**Table of mean nearest-neighbour distance and minimum direct gap for crystals of space group Cmc2_1**

Calculations with r2SCAN in VASP give the mean nearest-neighbour distance and minimum direct gap listed below for 17 crystals of space group Cmc2_1.

| crystal | mean nearest-neighbour distance (Å) | minimum direct gap (eV) |
|---|---|---|
| Na2GeS3 | 2.39 | 3.0 |
| B2O3 | 1.43 | 9.6 |
| Si2N2O | 1.66 | 5.6 |
| In3As2P | 2.59 | 0.5 |
| Mg2PN3 | 1.78 | 5.1 |
| Al3As2P | 2.40 | 2.5 |
| TiSiO4 | 1.65 | 4.6 |
| HfGeTe4 | 2.74 | 0.7 |
| Na2GeO3 | 1.92 | 4.0 |
| Zn3SO2 | 2.04 | 1.8 |
| Li2SiO3 | 1.72 | 6.4 |
| Ga3As2P | 2.39 | 1.3 |
| Ge2N2O | 1.79 | 3.5 |
| Mg2HgSe2S | 2.51 | 2.0 |
| Mg3Zr2O7 | 2.02 | 4.9 |
| BaSnPbO4 | 2.17 | 3.6 |
| Sr2Nb2O7 | 2.01 | 3.3 |

Crystals with a larger minimum direct gap tend to have a smaller mean nearest-neighbour distance. An exception is found in Mg3Zr2O7 and Ge2N2O: although the minimum direct gap of Mg3Zr2O7 is larger (4.9 eV against 3.5 eV), its mean nearest-neighbour distance is larger than that of Ge2N2O (2.02 Å against 1.79 Å). The series Al3As2P 2.40 Å, Ga3As2P 2.39 Å, In3As2P 2.59 Å exchanges one element for the next member of its group, but the mean nearest-neighbour distance does not change monotonically along it.